# Calculated distance to the site's neighbours and density of states near the Fermi level of point defects in crystals that contain tin

For 9 point defects in crystals that contain tin, the distance to the site's neighbours and density of states near the Fermi level were computed with PBE+D3 in CP2K, and the results appear in the table.

```
crystal      crystal structure                                                                 defect  mean distance to neighbours (Å)  DOS within 0.4 eV of the Fermi level (states/eV per atom)
Cu5Sn2Te7                   C2                                                                 20% In                             2.85                                                       0.34
Ge2SnPb                   Pmm2                                                               12.5% In                             2.81                                                       0.23
Sn2TeSeS2                 P3m1  Sb-doped, −0.75% biaxial strain in the (0001) plane, cell of 24 atoms                             2.88                                                       0.29
Si3Ge4Sn2C                Imm2                                                               12.5% Bi                             2.66                                                       0.15
SnO                     P4/nmm                         25% N, +1.6% biaxial strain in the (001) plane                             2.20                                                       0.22
CdSn5O6                   Pmm2                                             Sb-doped, cell of 24 atoms                             2.15                                                       0.14
Sn4Te3Se2S3                 Pm                                             Br-doped, cell of 24 atoms                             2.99                                                       0.28
AuSn4                     Ccce                                                               16.7% Ag                             2.93                                                       0.42
Sn2TeSe2S                 P3m1     Bi-doped, −1% biaxial strain in the (0001) plane, cell of 24 atoms                             3.15                                                       0.31
```

Broadly, the crystals with the larger distances to the site's neighbours were also those with the higher densities of states near the Fermi level. One exception was Br-doped Sn4Te3Se2S3 compared with Cu5Sn2Te7 with 20% In. Its distance to the site's neighbours was larger, at 2.99 Å versus 2.85 Å, but its density of states near the Fermi level, at 0.28 states/eV per atom, was lower than the 0.34 states/eV per atom of Cu5Sn2Te7 with 20% In. The highest density of states near the Fermi level belonged to AuSn4 with 16.7% Ag (0.42 states/eV per atom), the lowest to Sb-doped CdSn5O6 (0.14 states/eV per atom).